Calculated mean nearest-neighbour distance and effective electron mass for crystals with the cubic perovskite structure

For 12 crystals with the cubic perovskite structure, the mean nearest-neighbour distance and effective electron mass were calculated with LDA using VASP 6.6.1, and the table gives the results.

```
crystal  mean nearest-neighbour distance (Å)  electron mass (mₑ)
BaLiH3                                 2.108               0.366
BaTiO3                                 2.133               0.548
RbMgF3                                 2.155               0.457
RbCdCl3                                2.756               0.238
SrTiO3                                 2.091               0.515
KTaO3                                  2.145               0.373
CsCaH3                                 2.421               0.413
CsCdCl3                                2.776               0.235
ZrSnO3                                 2.221               0.241
ScAlO3                                 1.938               0.574
RbCaCl3                                2.827               0.402
CsPbBr3                                3.133               0.169
```

Where the mean nearest-neighbour distance is larger, the effective electron mass is usually smaller. The tendency fails for RbMgF3 and BaLiH3. Although RbMgF3 has the larger mean nearest-neighbour distance, 2.155 Å against 2.108 Å, its effective electron mass of 0.457 mₑ is larger than the 0.366 mₑ of BaLiH3. For BaLiH3, the mean nearest-neighbour distance is 2.108 Å and the effective electron mass 0.366 mₑ. For BaTiO3, these are 2.133 Å and 0.548 mₑ, close in the first but not in the second. At 3.133 Å, the mean nearest-neighbour distance of CsPbBr3 is the largest in the set, and at 1.938 Å, that of ScAlO3 is the smallest.